Calculations with PW91 in FLEUR provided the minimum direct gaps of 18 crystals that contain gallium, which are summarized in the table below. The geometries were taken from an earlier relaxation with PBE. The mean atomic mass listed in the table is not a calculated result. It follows directly from the chemical formula.

| crystal | mean atomic mass (u) | minimum direct gap (eV) |
|---|---|---|
| GaInP2 (P-4m2) | 61.6 | 0.7 |
| ScAl2GaN4 (Cm) | 28.1 | 3.2 |
| GaAlN2 (Pmn2_1) | 31.2 | 2.7 |
| ScGaO3 (R3c) | 32.5 | 3.7 |
| BaLaGaO4 (I4mm) | 58.6 | 3.2 |
| GaP (wurtzite) | 50.3 | 1.3 |
| LiGaF4 (R-3m) | 25.4 | 4.7 |
| AlGaSbAs (R3m) | 73.3 | 0.2 |
| Y3GaN4 (P-43m) | 49.1 | 0.4 |
| GaBP2 (R3m) | 35.6 | 0.8 |
| GaAlN2 (P3m1) | 31.2 | 2.7 |
| Ga2AsP (R3m) | 61.3 | 0.7 |
| LuYGaN3 (Imm2) | 62.6 | 1.4 |
| GaAgTe2 (I-42d) | 108.2 | 0.2 |
| AlGa3In2N6 (Cm) | 45.8 | 1.0 |
| ScGaCu2O4 (P-3m1) | 38.2 | 1.4 |
| GaInO3 (P6_3/mmc) | 46.5 | 1.5 |
| GaInCu2O4 (P-3m1) | 47.0 | 0.8 |

- The mean atomic mass and the minimum direct gap tend to move in opposite directions: a higher mean atomic mass usually comes with a smaller minimum direct gap.
- Not every pair follows the rule. For BaLaGaO4 the mean atomic mass is 58.6 u and for GaBP2 it is 35.6 u, yet the minimum direct gap of BaLaGaO4 (3.2 eV) is larger than that of GaBP2 (0.8 eV).
- The comparison of LuYGaN3 with Y3GaN4 also runs against the tendency. Although the mean atomic mass of LuYGaN3 is higher (62.6 u against 49.1 u), its minimum direct gap of 1.4 eV is larger than the 0.4 eV found for Y3GaN4.
- Crystals that contain scandium, of which there are 3, show a mean minimum direct gap of 2.8 eV, while the other crystals average 1.5 eV.